Density and mean nearest-neighbour distance for crystals of space group Cm

Calculations with PET-OMat-S in UPET gave the density and mean nearest-neighbour distance shown here. The table contains 11 crystals of space group Cm. The mean atomic mass is not a result of the calculations. It follows from the formula.

\begin{tabular}{lrrr}
\hline
crystal & mean atomic mass (u) & density (g/cm³) & mean nearest-neighbour distance (Å) \\
\hline
Al5GaAs6 & 55 & 3.8 & 2.480 \\
Mg3Sn2PbSe3S3 & 71 & 5.0 & 2.757 \\
Si4Ge7Pb3 & 89 & 5.6 & 2.494 \\
Cd3Hg3SeS5 & 98 & 6.0 & 2.590 \\
Ge13C3 & 61 & 5.3 & 2.223 \\
Al7InN8 & 26 & 3.8 & 1.911 \\
ScAlN2 & 25 & 3.4 & 1.950 \\
Mg4Te2SeS & 58 & 3.3 & 2.592 \\
Hf2CoNiPt2Si4 & 98 & 11.0 & 2.436 \\
Ni3Sn2BiSb & 106 & 9.3 & 2.620 \\
YSc4GaN6 & 35 & 4.9 & 2.200 \\
\hline
\end{tabular}

Crystals with a higher mean atomic mass mostly have a larger mean nearest-neighbour distance as well. This is a tendency, and exceptions occur. Against the trend, the mean nearest-neighbour distance of Hf2CoNiPt2Si4 is smaller than that of Mg4Te2SeS, at 2.436 Å against 2.592 Å. This holds although the mean atomic mass of Hf2CoNiPt2Si4 is higher, at 98 u against 58 u. The comparison of Cd3Hg3SeS5 with Mg3Sn2PbSe3S3 gives another counterexample. For mean atomic mass, the values are 98 u for Cd3Hg3SeS5 and 71 u for Mg3Sn2PbSe3S3, so the mean atomic mass of Cd3Hg3SeS5 is higher. For mean nearest-neighbour distance, the values are 2.590 Å for Cd3Hg3SeS5 and 2.757 Å for Mg3Sn2PbSe3S3, so the mean nearest-neighbour distance of Cd3Hg3SeS5 is smaller.